**Computed lattice parameter a and elastic constant C13 across crystals of space group I-4m2 that contain phosphorus**

For 9 crystals of space group I-4m2 that contain phosphorus, the table gives lattice parameter a and elastic constant C13. The values come from MACE-MPA-0 calculations that I run in MACE. The column with the mean atomic mass needs no calculation beyond the formula.

| crystal | a (Å) | C13 (GPa) | mean atomic mass (u) |
|---|---|---|---|
| ZnNiPCl | 4.65 | 51.24 | 47.6 |
| In3Sb2P | 4.52 | 39.08 | 103.2 |
| GaIn2Bi2P | 4.47 | 38.87 | 124.7 |
| GaIn2Sb2P | 4.41 | 40.92 | 95.6 |
| GaIn2As2P | 4.23 | 50.86 | 80.0 |
| Ga2InAs2P | 4.07 | 51.50 | 72.5 |
| AlGa2AsP2 | 3.95 | 63.98 | 50.5 |
| Ga2CuPS2 | 3.86 | 58.50 | 49.7 |
| CaCoNiP2 | 3.84 | 58.67 | 43.9 |

On the whole, the mean atomic mass falls as the elastic constant C13 rises: where the elastic constant C13 is higher, the mean atomic mass tends to be lower. Compare AlGa2AsP2 with ZnNiPCl. The elastic constant C13 is 63.98 GPa for AlGa2AsP2 and 51.24 GPa for ZnNiPCl. The mean atomic mass is 50.5 u and 47.6 u. So AlGa2AsP2 has the higher elastic constant C13 and yet the higher mean atomic mass. The mean elastic constant C13 is 44.25 GPa among the crystals that contain indium (there are 5) and 58.10 GPa among the others.